This table reports the formation energy and volume per atom of 6 crystals that contain aluminium, calculated with optB88-vdW using CP2K. The mean atomic mass is not a calculated result but follows directly from the chemical formula.

| crystal | structure | mean atomic mass (u) | formation energy (eV/atom) | volume per atom (Å³) |
|---|---|---|---|---|
| AlBAsN | Cm | 32 | -0.3884 | 14.08 |
| TiNbAlC | P-6m2 | 45 | -0.6926 | 14.27 |
| Al2Ru | Pnma | 52 | -0.5923 | 14.25 |
| AlPd3Pb2Br2 | Imm2 | 115 | -0.3491 | 25.73 |
| Al3Ru2 | P-3m1 | 57 | -0.4722 | 15.64 |
| AlGa5SbAs5 | P3m1 | 73 | -0.3176 | 25.09 |

Of all entries, AlBAsN has the smallest volume per atom at 14.08 Å³, whereas AlPd3Pb2Br2 reaches 25.73 Å³, the largest volume per atom listed. In most cases, a larger volume per atom goes together with a higher mean atomic mass. This does not hold for TiNbAlC compared with Al2Ru. With a larger volume per atom, 14.27 Å³ versus 14.25 Å³, TiNbAlC nonetheless has a lower mean atomic mass, 45 u versus 52 u.